## Change in volume per atom, substitution energy and distance to the site's neighbours for a set of tin-doped crystals that contain selenium

For 13 tin-doped crystals that contain selenium, the change in volume per atom, substitution energy and distance to the site's neighbours were calculated with MACE-MPA-0+D3(BJ), using MACE, and are given in the following table.

| crystal | crystal structure | defect | change in volume (%) | substitution energy (eV) | mean distance to neighbours (Å) |
|---|---|---|---|---|---|
| Mg2Al2Se5 | P-3m1 | Sn-doped, cell of 36 atoms | 1.2 | 1.7 | 2.65 |
| Al4Te2SeS | P3m1 | Sn-doped, cell of 32 atoms | 1.4 | 0.7 | 2.65 |
| GaIn2Se3 | P1 | Sn-doped, cell of 36 atoms | 0.3 | 0.4 | 2.65 |
| CdSe | wurtzite | Sn-doped, cell of 36 atoms | 0.8 | 2.6 | 2.73 |
| Bi5SbSe6 | P3m1 | Sn-doped, cell of 36 atoms | -0.4 | -0.1 | 3.00 |
| In2TeSe | P6_3mc | Sn-doped, cell of 32 atoms | -0.7 | 0.2 | 2.81 |
| InSe | P6_3/mmc | Sn-doped, cell of 32 atoms | -0.7 | 0.3 | 2.68 |
| MoSe2 | P6_3/mmc | Sn-doped, cell of 24 atoms | 2.5 | 3.5 | 2.68 |
| SbAs3Te3Se3 | P1 | Sn-doped, cell of 30 atoms | 0.8 | -0.9 | 2.97 |
| GaCuSe2 | I-42d | Sn-doped, cell of 32 atoms | 1.5 | 1.0 | 2.62 |
| Ga2In2TeSe3 | P3m1 | Sn-doped, cell of 32 atoms | 0.9 | 0.5 | 2.70 |
| HfSeS | P-3m1 | Sn-doped, cell of 36 atoms | 1.3 | 3.6 | 2.70 |
| Al4TeSeS2 | P3m1 | Sn-doped, cell of 32 atoms | 1.1 | 0.9 | 2.55 |

Crystals with a higher substitution energy tend to have a larger change in volume per atom as well. Of Sn-doped CdSe and Sn-doped Al4Te2SeS, it is Sn-doped CdSe that has the higher substitution energy (2.6 eV, against 0.7 eV for Sn-doped Al4Te2SeS). Its change in volume per atom, however, is smaller: 0.8 % against 1.4 %. Another case of this kind concerns Sn-doped InSe and Sn-doped SbAs3Te3Se3. Although the substitution energy of Sn-doped InSe (0.3 eV) is higher than that of Sn-doped SbAs3Te3Se3 (-0.9 eV), the change in volume per atom of Sn-doped InSe, -0.7 %, is smaller than the 0.8 % found for Sn-doped SbAs3Te3Se3. The mean change in volume per atom is 0.0 % over the 4 crystals that contain indium and 1.1 % over the remaining ones.

Each defect is neutral, and its energy is computed for atoms exchanged with the pure elements.